For each of 17 tin vacancies in crystals that contain tin, the following table gives the density of states near the Fermi level and defect formation energy as calculated with PBEsol in VASP.

```
crystal      crystal structure                                                                 defect  DOS within 0.4 eV of the Fermi level (states/eV per atom)  defect formation energy (eV)
Si3GeSn2                  P3m1                             Sn vacancy (site 2 of 2), cell of 23 atoms                                                       0.28                         -0.04
BaSn3                 P6_3/mmc                                           Sn vacancy, cell of 23 atoms                                                       0.44                          0.58
SnBi                      Imm2  Sn vacancy, +2.4% biaxial strain in the (100) plane, cell of 31 atoms                                                       0.55                          0.70
Au5Sn                      R32                                           Sn vacancy, cell of 23 atoms                                                       0.31                          0.87
NaSn2                     C2/m                             Sn vacancy (site 5 of 5), cell of 23 atoms                                                       0.29                          0.95
AuSn2                     Pbca                             Sn vacancy (site 1 of 2), cell of 23 atoms                                                       0.39                          1.15
ZnAg6Sn                   Pmm2                                           Sn vacancy, cell of 31 atoms                                                       0.29                          1.18
Si3Sn                     C2/m                                           Sn vacancy, cell of 31 atoms                                                       0.18                          1.21
SiSn9                      R3m                             Sn vacancy (site 7 of 9), cell of 29 atoms                                                       0.31                          1.60
Si2Sn                     P3m1                             Sn vacancy (site 1 of 4), cell of 35 atoms                                                       0.22                          2.23
Ge5Sn                     P2/m                                           Sn vacancy, cell of 23 atoms                                                       0.21                          2.40
Ge2Sn                    P-3m1                                           Sn vacancy, cell of 23 atoms                                                       0.34                          2.48
Zr3Sn                    Fm-3m                                           Sn vacancy, cell of 31 atoms                                                       1.30                          2.62
Sc2Ni2Sn                P4/mbm                                           Sn vacancy, cell of 29 atoms                                                       0.69                          3.08
Ni3Sn               Cu3Au type                                           Sn vacancy, cell of 31 atoms                                                       1.11                          3.81
SnC                        R3m                             Sn vacancy (site 2 of 4), cell of 31 atoms                                                       0.12                          3.95
Si3Ge2Sn2C3                R3m                             Sn vacancy (4-fold site), cell of 29 atoms                                                       0.28                          5.47
```

Within this set, the density of states near the Fermi level does not follow the defect formation energy in any obvious way. Of all entries, the Sn vacancy in SnC has the lowest density of states near the Fermi level at 0.12 states/eV per atom, whereas the Sn vacancy in Zr3Sn reaches 1.30 states/eV per atom, the highest density of states near the Fermi level listed.